The table below lists the maximum atomic spin moment and formation energy of 9 crystals of space group P-6m2, all calculated with PBE in VASP.

```
crystal       max. spin moment of an atom (μB)  formation energy (eV/atom)
LiFe6P4                                   1.40                       -0.55
SrCo3Rh3As4                               0.27                       -0.43
Cr3Fe3Pb2                                 2.35                        0.43
MgNi6P4                                   0.00                       -0.53
AlInCo2Cu2                                1.06                        0.03
Sc4Ni3Pd6Rh3                              0.00                       -0.59
Mn4SbAs3                                  3.08                       -0.17
Mn4AsP3                                   2.32                       -0.42
V4Cu9Ru3                                  2.14                        0.07
```

Crystals with a higher formation energy tend to have a larger maximum atomic spin moment as well. This does not hold for SrCo3Rh3As4 compared with LiFe6P4. With a higher formation energy, -0.43 eV/atom versus -0.55 eV/atom, SrCo3Rh3As4 nonetheless has a smaller maximum atomic spin moment, 0.27 μB versus 1.40 μB.